Computed band gap and surface energy of selected films with (110) faces

Listed here are 8 films with (110) faces with their band gap and surface energy. I obtained every value from r2SCAN calculations run in VASP 6.6.1.

| crystal | crystal structure | film | band gap (eV) | surface energy (J/m²) |
|---|---|---|---|---|
| MgTe(110) | zinc blende | 4.6 Å | 3.505 | 0.3 |
| CdSe(110) | zinc blende | 6.6 Å | 1.866 | 0.4 |
| NbBiO4(110) | Cmc2_1 | 3.8 Å | 3.447 | 0.4 |
| GaCuS2(110) | I-42d | 7.5 Å | 1.785 | 0.5 |
| SiO2(110) | I-42d | 5.3 Å | 4.883 | 1.4 |
| Ta(110) | bcc | 11.6 Å | 0.000 | 2.5 |
| Nb8Au(110) | I4/mmm | 13.7 Å | 0.000 | 2.6 |
| Ta8Co(110) | I4/mmm | 20.3 Å | 0.000 | 2.6 |

On the whole, the band gap falls as the surface energy rises, though not for every pair. The tendency does not hold for SiO2(110) and CdSe(110). Although SiO2(110) has the higher surface energy, 1.4 J/m² compared with 0.4 J/m², its band gap of 4.883 eV is larger than the 1.866 eV of CdSe(110).